**Crystals of three elements: effective electron mass and band gap**

Listed here are 8 crystals of three elements together with their effective electron mass and band gap. The values were computed with PBE+rVV10L+U in VASP. Before these calculations, the structures were relaxed with PBEsol, which is not the method used here. Mean atomic masses follow from the formulas alone and are not part of the computed results.

| crystal | structure | electron mass (mₑ) | mean atomic mass (u) | band gap (eV) |
|---|---|---|---|---|
| ZrSi3O8 | C2 | 0.636 | 25.3 | 5.118 |
| Si3SnO8 | C2 | 0.689 | 27.6 | 3.521 |
| HfSi3O8 | C2 | 0.592 | 32.6 | 5.032 |
| ZnGeN2 | R-3m | 0.349 | 41.5 | 1.018 |
| FeSbO3 | P4mm | 0.342 | 45.1 | 0.758 |
| CdGeN2 | R-3m | 0.110 | 53.3 | 0.356 |
| Cu5Br2Cl3 | Immm | 0.231 | 58.4 | 1.472 |
| Ag5Br2Cl3 | Immm | 0.230 | 80.6 | 0.698 |

In general, the band gap is larger where the effective electron mass is larger. Against the tendency, Si3SnO8 shows a larger effective electron mass than ZrSi3O8 (0.689 mₑ against 0.636 mₑ) together with a smaller band gap (3.521 eV against 5.118 eV). The band gap ranges from 0.356 eV for CdGeN2 to 5.118 eV for ZrSi3O8.